**Table of minimum direct gap and volume per atom for crystals of three elements**

Each row gives the minimum direct gap and volume per atom of one of 12 crystals of three elements, as calculated with r2SCAN+D3(BJ)-ATM in the unnamed plane-wave code.

```
crystal	structure	minimum direct gap (eV)	volume per atom (Å³)
TaCu3S4	P-43m	2.53	20.271
NbBr2O	C2	1.27	23.186
Al7AsP6	Cm	2.13	20.660
NbVO5	Cm	2.35	13.033
Ta2Mo2O11	R-3m	3.12	15.448
Cd5Te4Se	R3m	0.86	33.443
Ag3AsS4	Pmn2_1	1.00	21.964
AlIn5N6	P31m	0.63	14.479
AlCuO2	P6_3/mmc	2.82	9.823
In5As4P	I-4	0.33	27.595
K2PdC2	P-3m1	1.62	23.384
RbTaO3	Amm2	3.38	13.172
```

Crystals with a larger volume per atom mostly have a smaller minimum direct gap. Compare K2PdC2 with AlIn5N6: volume per atom 23.384 Å³ against 14.479 Å³, minimum direct gap 1.62 eV against 0.63 eV. The volume per atom of K2PdC2 is larger, yet its minimum direct gap is larger. Likewise, Ta2Mo2O11 and NbVO5 do not follow the trend. Of the two, Ta2Mo2O11 has the larger volume per atom (15.448 Å³ against 13.033 Å³), while its minimum direct gap, 3.12 eV, is larger than the 2.35 eV of NbVO5. The largest volume per atom in the table belongs to Cd5Te4Se (33.443 Å³), the smallest to AlCuO2 (9.823 Å³). For the 5 crystals that contain oxygen, the mean volume per atom is 14.932 Å³, against 23.114 Å³ for the others.